For 10 crystals of four elements we have calculated the band gaps with HSE06, using VASP 6.6.1, and the results are collected in the following table. Before these calculations were made, the crystal structures had been relaxed with a different method, PBEsol. Unlike the other columns, the mean atomic mass is not calculated but simply read off from the formula.

```json
[
  {"crystal": "NaLaHf2O6 (Amm2)", "band gap (eV)": 5.291, "mean atomic mass (u)": 61.49},
  {"crystal": "BaHf2PbO6 (Pm)", "band gap (eV)": 4.946, "mean atomic mass (u)": 79.75},
  {"crystal": "Al4GaIn3O12 (R3)", "band gap (eV)": 4.477, "mean atomic mass (u)": 35.70},
  {"crystal": "BaSc2TiO6 (Imm2)", "band gap (eV)": 4.427, "mean atomic mass (u)": 37.11},
  {"crystal": "HfTi2SiO8 (C222)", "band gap (eV)": 3.760, "mean atomic mass (u)": 35.86},
  {"crystal": "YScGaN3 (Imm2)", "band gap (eV)": 2.038, "mean atomic mass (u)": 40.93},
  {"crystal": "AlInHgTe4 (I-4)", "band gap (eV)": 1.737, "mean atomic mass (u)": 121.83},
  {"crystal": "LiAgSe3C (Cc)", "band gap (eV)": 1.582, "mean atomic mass (u)": 60.62},
  {"crystal": "NaCdCuTe2 (P-4m2)", "band gap (eV)": 1.388, "mean atomic mass (u)": 90.83},
  {"crystal": "La2CrSnO6 (P4/mmm)", "band gap (eV)": 0.000, "mean atomic mass (u)": 54.45}
]
```

Comparing the mean atomic mass with the band gap, we find no clear pattern connecting the two for these crystals. In the table, NaLaHf2O6 has the largest band gap and La2CrSnO6 the smallest, with values of 5.291 eV and 0.000 eV respectively. If we separate out the 3 crystals that contain hafnium, their mean band gap comes to 4.666 eV, compared with 2.236 eV for the others. Although the mean atomic mass of NaLaHf2O6, 61.49 u, is close to that of LiAgSe3C, 60.62 u, the band gap of the two is clearly different: 5.291 eV against 1.582 eV.